Computed change in volume per atom, substitution energy and distance to the site's neighbours of selected point defects in crystals that contain copper

I calculated the change in volume per atom, substitution energy and distance to the site's neighbours for 6 point defects in crystals that contain copper with optPBE-vdW, using VASP, and list the results below.

```
crystal      crystal structure                      defect  change in volume (%)  substitution energy (eV)  mean distance to neighbours (Å)
Mg2GaCuSe4               I-42m   I-doped, cell of 40 atoms                  2.53                       1.1                           2.8920
CuAgHgGeTe4                I-4  In-doped, cell of 32 atoms                  0.95                      -0.5                           2.8381
Cu2ZnSnSe4               I-42m  Sb-doped, cell of 32 atoms                  0.61                       0.9                           2.7310
Ga3CuAs2Te2              P-4m2  Bi-doped, cell of 32 atoms                  2.15                       0.9                           2.7161
MgCu2SiS4               Pmn2_1  Sb-doped, cell of 32 atoms                  3.60                       2.4                           2.5542
CuIrGeS4                  Imma  Al-doped, cell of 28 atoms                 -0.33                      -1.6                           2.4192
```

The change in volume per atom ranges from -0.33 % for Al-doped CuIrGeS4 to 3.60 % for Sb-doped MgCu2SiS4. As a rule, a higher substitution energy goes with a larger change in volume per atom in this table, with some exceptions. Sb-doped Cu2ZnSnSe4 goes against this. Its substitution energy is higher than that of In-doped CuAgHgGeTe4 (0.9 eV against -0.5 eV), yet its change in volume per atom is smaller (0.61 % against 0.95 %).

All defects here are neutral. Their energies refer to atoms exchanged with the pure elements.